# Change in volume per atom and distance to the site's neighbours of selected point defects in crystals that contain yttrium

Calculation setup: PBEsol, code VASP. The table gives change in volume per atom and distance to the site's neighbours for 13 point defects in crystals that contain yttrium.

| crystal | crystal structure | defect | change in volume (%) | mean distance to neighbours (Å) |
|---|---|---|---|---|
| YAgGe | P-62m | Ga-doped, cell of 27 atoms | 0.2 | 2.8727 |
| YS | rock salt | 6.25% Se | 0.9 | 2.8214 |
| YH2Cl | P6/mmm | 25% Se | 1.4 | 2.6690 |
| Y2ScGaN4 | R-3m | 12.5% Ca | -0.1 | 2.4105 |
| Y2Sc3N5 | C2/m | C-doped, cell of 30 atoms | 0.7 | 2.3595 |
| YSc4N5 | R-3m | 6.67% C | 0.8 | 2.2857 |
| YBi2ClO4 | P4/mmm | 12.5% Cd | -0.4 | 2.2545 |
| YSc2N3 | Fmmm | 10% Zr, −2.25% biaxial strain in the (110) plane | 0.0 | 2.2458 |
| Y2ScInO6 | R3 | 12.5% Zn | -1.4 | 2.1798 |
| YAlO3 | R-3c | 12.5% Cd | 4.7 | 2.1407 |
| YSc3O6 | R3 | Ti-doped, cell of 40 atoms | -0.8 | 2.0549 |
| YNi4B | P6/mmm | 25% C | -0.5 | 1.9712 |
| YVO4 | I4_1/amd | Ru-doped, cell of 36 atoms | 1.0 | 1.8073 |

In this set, change in volume per atom does not follow distance to the site's neighbours in any clear way. Y2ScInO6 with 12.5% Zn and YAlO3 with 12.5% Cd have nearly the same distance to the site's neighbours (2.1798 Å and 2.1407 Å) but clearly different change in volume per atom (-1.4 % and 4.7 %).